Crystals of space group I4/mmm compared by transverse speed of sound, elastic constant C33, density of states near the Fermi level and Drude plasma energy

The table lists transverse speed of sound, elastic constant C33, density of states near the Fermi level and Drude plasma energy for 11 crystals of space group I4/mmm, all computed with r2SCAN in the unnamed code.

| crystal | transverse speed of sound (km/s) | C33 (GPa) | DOS within 0.2 eV of the Fermi level (states/eV per atom) | Drude plasma energy (eV) |
|---|---|---|---|---|
| YAg2B2C | 2.79 | 251 | 0.2 | 4.920 |
| HfTa2C3 | 4.02 | 675 | 0.3 | 6.908 |
| TaGa3 | 2.95 | 269 | 0.2 | 2.462 |
| PtRhIr2 | 2.94 | 497 | 1.2 | 8.678 |
| WSi2 | 4.60 | 585 | 0.1 | 2.720 |
| Nb2W3 | 2.65 | 415 | 0.5 | 7.069 |
| Al4Pt | 2.95 | 224 | 0.4 | 7.396 |
| Zr3CN2 | 5.01 | 508 | 0.3 | 6.503 |
| Cu2PtRh | 2.06 | 220 | 1.4 | 5.231 |
| LiHf2 | 1.75 | 36 | 0.5 | 3.615 |
| Al3Ag | 2.51 | 176 | 0.3 | 10.315 |

Where the elastic constant C33 is higher, the transverse speed of sound is mostly higher as well. Nb2W3 breaks the pattern relative to Al4Pt, with a higher elastic constant C33 (415 GPa vs 224 GPa) but a lower transverse speed of sound (2.65 km/s vs 2.95 km/s). For the 3 entries that contain carbon, the transverse speed of sound averages 3.94 km/s. The remaining ones average 2.80 km/s.